The table below lists the volume per atom, density and minimum direct gap of 8 crystals of space group R3m, all calculated with PBEsol in VASP.

| crystal | volume per atom (Å³) | density (g/cm³) | minimum direct gap (eV) |
|---|---|---|---|
| Cd3PbSe4 | 30.531 | 5.8 | 1.038 |
| Ga2In3AsP4 | 23.777 | 4.8 | 0.438 |
| In2BrN | 23.507 | 5.7 | 0.544 |
| MgAlGa3CdSe8 | 22.856 | 5.2 | 0.637 |
| AlGa4P4N | 18.106 | 4.1 | 0.169 |
| Ga3PO7 | 11.115 | 4.8 | 3.395 |
| Al3B2N5 | 8.669 | 3.3 | 3.813 |
| SiC3 | 8.056 | 3.3 | 2.937 |

Crystals with a larger volume per atom mostly have a higher density as well, though not in every case. This does not hold for Ga2In3AsP4 and MgAlGa3CdSe8, though: the volume per atom of Ga2In3AsP4 is larger (23.777 Å³ compared with 22.856 Å³), yet its density is lower than that of MgAlGa3CdSe8 (4.8 g/cm³ compared with 5.2 g/cm³). The density follows from two numbers, the mean atomic mass and the volume per atom. Divide the first (in u) by the second (in Å³) and multiply by 1.6605 to get g/cm³.